## Crystals of four elements: formation energies

Calculations with LDA in VASP provided the formation energies of 9 crystals of four elements, which are summarized in the table below. Note on the table: the mean atomic mass follows from the formula and is not an output of the calculations.

```
crystal      structure  formation energy (eV/atom)  mean atomic mass (u)
Li2S3N2O3           C2                     -0.7091                  18.6
BaEuTi2O6        I-42m                     -3.5884                  48.1
In2NiCu7Ag2       Pmm2                      0.0610                  79.1
TiTa2NbO8         Cmm2                     -3.1277                  52.6
TiTaSiGe            Pm                     -0.5386                  82.4
YSc2AlN4        P4/mmm                     -1.9268                  32.7
ReWSe3S           P3m1                     -0.4355                 106.5
Ba3NaSbO6         R-3c                     -2.6388                  59.3
NiHgPd2O4         C2/m                     -0.6419                  67.0
```

Of all entries, BaEuTi2O6 shows the lowest formation energy, -3.5884 eV/atom, and In2NiCu7Ag2 the highest, 0.0610 eV/atom. There is a general tendency for the mean atomic mass to be higher in crystals whose formation energy is higher. An exception is found in Li2S3N2O3 and TiTa2NbO8. The formation energy is -0.7091 eV/atom for Li2S3N2O3 and -3.1277 eV/atom for TiTa2NbO8, so Li2S3N2O3 has the higher formation energy, while its mean atomic mass, 18.6 u, is lower than that of TiTa2NbO8, 52.6 u. If the table is split into the 5 crystals that contain oxygen and the remainder, the mean formation energy is -2.1412 eV/atom in the first group and -0.7100 eV/atom in the second.